## Calculated density of states near the Fermi level and maximum atomic spin moment for point defects in crystals that contain silicon

Below are the density of states near the Fermi level and maximum atomic spin moment of 6 point defects in crystals that contain silicon, all calculated with PBE using VASP.

```json
[
  {"crystal": "CoPtSiGe", "crystal structure": "Pm", "defect": "Co interstitial, cell of 33 atoms", "DOS within 0.4 eV of the Fermi level (states/eV per atom)": 0.44, "max. spin moment of an atom (μB)": 0.2},
  {"crystal": "AlCo4SiO8", "crystal structure": "F-43m", "defect": "Zn-doped, cell of 28 atoms", "DOS within 0.4 eV of the Fermi level (states/eV per atom)": 0.53, "max. spin moment of an atom (μB)": 2.7},
  {"crystal": "GdRu2Si2", "crystal structure": "I4/mmm", "defect": "25% Au", "DOS within 0.4 eV of the Fermi level (states/eV per atom)": 0.57, "max. spin moment of an atom (μB)": 6.8},
  {"crystal": "Co2Ni2SiGe", "crystal structure": "Pm", "defect": "Co-on-Ge antisite (next to 6 Co and 4 Ni), cell of 24 atoms", "DOS within 0.4 eV of the Fermi level (states/eV per atom)": 0.86, "max. spin moment of an atom (μB)": 1.9},
  {"crystal": "V6Ni16Si7", "crystal structure": "Fm-3m", "defect": "Sb-doped, cell of 29 atoms", "DOS within 0.4 eV of the Fermi level (states/eV per atom)": 0.92, "max. spin moment of an atom (μB)": 1.1},
  {"crystal": "NiMoSi", "crystal structure": "half-Heusler", "defect": "Al-doped, cell of 24 atoms", "DOS within 0.4 eV of the Fermi level (states/eV per atom)": 1.01, "max. spin moment of an atom (μB)": 1.1}
]
```

Of the crystals in the table, Al-doped NiMoSi has the highest density of states near the Fermi level, at 1.01 states/eV per atom, and the Co interstitial in CoPtSiGe has the lowest density of states near the Fermi level, at 0.44 states/eV per atom. Knowing the density of states near the Fermi level of a crystal in this set says little about its maximum atomic spin moment. For the crystals that contain nickel, 3 in all, the mean density of states near the Fermi level comes to 0.93 states/eV per atom, against 0.51 states/eV per atom for the remaining ones.